For a first look at crystals of space group Cmce, the table shows the volume per atom and shortest interatomic distance of 6 of them, as calculated with PBEsol in the unnamed code.

| crystal | volume per atom (Å³) | shortest distance (Å) |
|---|---|---|
| B | 6.30 | 1.758 |
| La2CuO4 | 13.33 | 1.898 |
| CoGe2 | 14.01 | 2.436 |
| Ca2RuO4 | 12.15 | 1.913 |
| Ga | 19.03 | 2.484 |
| CoSn3 | 20.17 | 2.671 |

There is a tendency here: a larger volume per atom usually goes along with a larger shortest interatomic distance. The trend is not followed by La2CuO4 and Ca2RuO4. The volume per atom of La2CuO4 is larger (13.33 Å³, against 12.15 Å³ for Ca2RuO4), while the shortest interatomic distance of La2CuO4, at 1.898 Å, is smaller than the 1.913 Å of Ca2RuO4. The largest volume per atom belongs to CoSn3 (20.17 Å³), and the smallest to B (6.30 Å³).